### Table of minimum direct gap, ionisation energy and electron affinity for films with (010) faces

The minimum direct gap, ionisation energy and electron affinity shown here for 17 films with (010) faces come from HSE06 calculations run in VASP 6.6.1. All geometries were relaxed with PBE first, and the values here were calculated on those.

```
crystal           crystal structure                    film  minimum direct gap (eV)  ionisation energy (eV)  electron affinity (eV)
Si4SeO7(010)                      –  9 Å, Se at the surface                     1.73                     6.3                    4.59
AlGa2Sb2As(010)                Imm2                   6.4 Å                     1.17                     5.1                    4.53
SnPbTeS(010)                     Cm                   6.6 Å                     1.08                     4.7                    3.90
Sc2GeTe2Se2(010)               Imm2                   8.7 Å                     1.53                     5.3                    3.82
Ga3SbP2(010)                   Imm2                  12.2 Å                     1.44                     4.9                    3.80
TiO2(010)                      Pnma                   3.8 Å                     5.19                     8.9                    3.74
Ga3As2P(010)                   Imm2                  12.0 Å                     1.98                     5.4                    3.71
P2Te3(010)                     Pnma                   3.8 Å                     2.08                     5.5                    3.54
Si2TeC2O7(010)                    –  8 Å, Te at the surface                     2.84                     5.9                    3.35
ZrTiO4(010)                P2_12_12                  10.3 Å                     4.44                     7.7                    3.30
Sn2Pb3S5(010)                  C2/m                   4.2 Å                     2.38                     5.3                    3.03
SiGe3Sn2(010)                    Cm         4.3 Å, H-capped                     2.70                     5.4                    2.98
SiGeSn(010)                      Cm         4.2 Å, H-capped                     2.68                     5.4                    2.87
Na2LaLuS4(010)                 C2/m                  10.1 Å                     3.02                     5.3                    2.29
ScAlGaN3(010)                  Imm2                   6.6 Å                     3.04                     5.1                    2.05
Na2S(010)                      Pnma                  10.8 Å                     2.72                     4.8                    2.04
LaBO3(010)                   P2_1/m                  10.3 Å                     5.49                     7.5                    2.00
```

In most cases, the crystals with a larger minimum direct gap show a smaller electron affinity. TiO2(010) doesn't follow this tendency: its minimum direct gap is larger than that of SiGeSn(010) (5.19 eV against 2.68 eV), yet its electron affinity is larger (3.74 eV against 2.87 eV). The electron affinity ranges from 2.00 eV for LaBO3(010) up to 4.59 eV for Si4SeO7(010).